Computed Poisson's ratio and c-axis thermal expansion coefficient at 300 K for crystals of space group I4_1/amd

The Poisson's ratio and c-axis thermal expansion coefficient at 300 K reported here for 9 crystals of space group I4_1/amd are calculated values. They were obtained with UPET 0.3.1, using PET-OMAD-S.

```
crystal  Poisson's ratio  c-axis thermal expansion coefficient at 300 K (×10⁻⁶/K)
TiO2               0.370                                                        9
SnO2               0.365                                                       16
TiAl               0.321                                                       10
Si                 0.318                                                       27
CaCrO4             0.317                                                       17
NbAl               0.316                                                        5
YPO4               0.301                                                        6
ZrCO4              0.270                                                        2
SrSi2              0.220                                                       -1
```

Where the Poisson's ratio is higher, the c-axis thermal expansion coefficient at 300 K is mostly larger too. One deviation from the trend is found when TiO2 is compared with Si: with a higher Poisson's ratio (0.370 against 0.318), TiO2 nevertheless has a c-axis thermal expansion coefficient at 300 K that is smaller (9 ×10⁻⁶/K against 27 ×10⁻⁶/K). Another deviation is observed for TiAl and CaCrO4. The higher Poisson's ratio is obtained for TiAl (0.321, against 0.317 for CaCrO4), but the c-axis thermal expansion coefficient at 300 K of TiAl, 10 ×10⁻⁶/K, is smaller than the value of 17 ×10⁻⁶/K obtained for CaCrO4. The Poisson's ratio ranges from 0.220 for SrSi2 to 0.370 for TiO2. A similar Poisson's ratio does not imply a similar c-axis thermal expansion coefficient at 300 K, as the comparison of CaCrO4 (0.317, 17 ×10⁻⁶/K) with NbAl (0.316, 5 ×10⁻⁶/K) shows.